The 7 crystals that contain tin in the table below are compared by their density of states near the Fermi level and volume per atom, which were computed with VASP 6.6.1 at the rMS-RPBEl level. It should be said that the mean atomic mass does not come from the calculations but simply from the formula of each crystal.

| crystal | structure | DOS within 0.2 eV of the Fermi level (states/eV per atom) | volume per atom (Å³) | mean atomic mass (u) |
|---|---|---|---|---|
| SiSnAs2 | I-42d | 0.082 | 24.124 | 74.16 |
| SiSn3 | I-42d | 0.492 | 24.473 | 96.05 |
| GeSn2 | fluorite | 0.404 | 27.475 | 103.35 |
| GeSn3 | I-42d | 0.505 | 25.239 | 107.19 |
| InSn3 | I-42d | 0.423 | 27.276 | 117.74 |
| Sn3Sb | I-42d | 0.490 | 27.791 | 119.47 |
| Sn3Bi | I-42d | 0.503 | 28.965 | 141.28 |

At 28.965 Å³, the volume per atom of Sn3Bi is the largest in the table, whereas SiSnAs2 has the smallest volume per atom, with 24.124 Å³. The mean atomic mass and the volume per atom appear to be linked, since a higher mean atomic mass generally comes with a larger volume per atom in this set. Not all crystals fit this pattern, as the case of GeSn3 and GeSn2 shows: the mean atomic mass of GeSn3 is higher (107.19 u against 103.35 u), while its volume per atom is smaller (25.239 Å³ against 27.475 Å³).